Using VASP with HSE06, we calculated the band gaps of 14 crystals that contain tin. The table summarises these values. We take the crystal structures as relaxed earlier with r2SCAN. The mean atomic mass follows from the formula and does not depend on the calculations.

| crystal | structure | band gap (eV) | mean atomic mass (u) |
|---|---|---|---|
| BeSn2PbAs4 | I-4 | 0.0 | 94 |
| Si2GeSnO8 | Cmmm | 4.6 | 31 |
| GaSnBO4 | Pnma | 3.9 | 38 |
| ZrSnS4 | P-4m2 | 1.8 | 56 |
| TiSnO3 | Amm2 | 2.3 | 43 |
| Sn2SO3 | R-3m | 3.1 | 53 |
| Sn4Se3S5 | R3m | 1.4 | 73 |
| Si3Ge3SnC | Cm | 0.7 | 54 |
| Si2Ge3Sn | Imm2 | 0.8 | 65 |
| CdSnSe | Cmme | 0.0 | 103 |
| SnSe2 | C222_1 | 1.8 | 92 |
| Ti2SnPb3O9 | Pm | 3.5 | 65 |
| Nb3Sn | Pm-3n | 0.0 | 99 |
| ScSn2BiO6 | Amm2 | 0.0 | 59 |

Crystals with a larger band gap mostly have a lower mean atomic mass, although this is a tendency rather than a strict rule. An exception appears with SnSe2 and ScSn2BiO6. The mean atomic mass of SnSe2 is higher (92 u, against 59 u for ScSn2BiO6), even though SnSe2 has the larger band gap (1.8 eV, against 0.0 eV). The 6 crystals that contain oxygen have a mean band gap of 2.9 eV, while the others have a mean of 0.8 eV.